Each row of the table is one of 9 films with (10-10) faces that contain sulfur. The mean nearest-neighbour distance and band gap are given for each. The calculations used PBE and were run in GPAW.

```
crystal,crystal structure,film,mean nearest-neighbour distance (Å),band gap (eV)
Zn2SeS(10-10),P6_3mc,3.4 Å,2.295,2.2
Zn3Se2S(10-10),P6_3mc,10.3 Å,2.376,1.7
GaInS3(10-10),R32,7.4 Å,2.390,1.3
Hf3As2S3(10-10),P-62m,12.4 Å,2.493,0.0
ScInS3(10-10),P6_3/mmc,10.8 Å,2.522,1.0
Hg2SeS(10-10),P6_3mc,3.8 Å,2.537,0.6
Pt3Te4S2(10-10),–,"10 Å, S at the surface",2.560,0.0
Pt2Te3S(10-10),–,"14 Å, S at the surface",2.607,0.0
Ge2TeS(10-10),–,"7 Å, S at the surface",2.700,0.2
```

- A rough rule holds in this set. A larger mean nearest-neighbour distance tends to come with a smaller band gap. Treat it as a tendency only.
- The trend does not hold for every pair. Compare Hg2SeS(10-10) with Hf3As2S3(10-10). The mean nearest-neighbour distance of Hg2SeS(10-10) is 2.537 Å, that of Hf3As2S3(10-10) is 2.493 Å. But the band gap of Hg2SeS(10-10) is larger, at 0.6 eV against 0.0 eV.
- Ge2TeS(10-10) and Pt3Te4S2(10-10) likewise go against the tendency. With 2.700 Å, Ge2TeS(10-10) has a larger mean nearest-neighbour distance than Pt3Te4S2(10-10), which has 2.560 Å. But the band gap of Ge2TeS(10-10) is larger: 0.2 eV, compared with 0.0 eV for Pt3Te4S2(10-10).
- Which crystal has the largest mean nearest-neighbour distance? It is Ge2TeS(10-10), at 2.700 Å. The smallest belongs to Zn2SeS(10-10), at 2.295 Å.